The following table gives the change in volume per atom and density of states near the Fermi level of 12 point defects in crystals that contain tellurium, as calculated in the unnamed code with PBEsol.

| crystal | crystal structure | defect | change in volume (%) | DOS within 0.4 eV of the Fermi level (states/eV per atom) |
|---|---|---|---|---|
| Zr5Te4 | I4/m | 10% Ta | -1.48 | 0.542 |
| ZnSnTeSe | R3m | Ga-doped, cell of 28 atoms | -3.65 | 0.256 |
| Cu5Sn2Te7 | C2 | 10% In | 3.44 | 0.243 |
| ScTe | NiAs type | 5.56% S, +1% biaxial strain in the (0001) plane | -1.11 | 0.738 |
| In4Te3 | R-3m | 8.33% Cl | 0.36 | 0.414 |
| Hf5Te4 | I4/m | Se-doped, cell of 27 atoms | -1.03 | 0.549 |
| Pt3Te4 | R-3m | S-doped, cell of 28 atoms | -1.15 | 0.334 |
| GaCuTe2 | R3m | 7.14% P | -2.90 | 0.186 |
| InTe | rock salt | Bi-doped, cell of 32 atoms | 1.15 | 0.441 |
| ZrSn3Te8 | R-3m | 12.5% As | -2.60 | 0.605 |
| PdTe2 | CdI2 type | 16.7% I | 2.52 | 0.542 |
| La2SbTe3 | P4/nmm | 8.33% P | -1.98 | 0.282 |

Of the crystals in the table, Cu5Sn2Te7 with 10% In has the largest change in volume per atom, at 3.44 %, and Ga-doped ZnSnTeSe has the smallest, at -3.65 %. Knowing the change in volume per atom of a crystal in this table says little about its density of states near the Fermi level.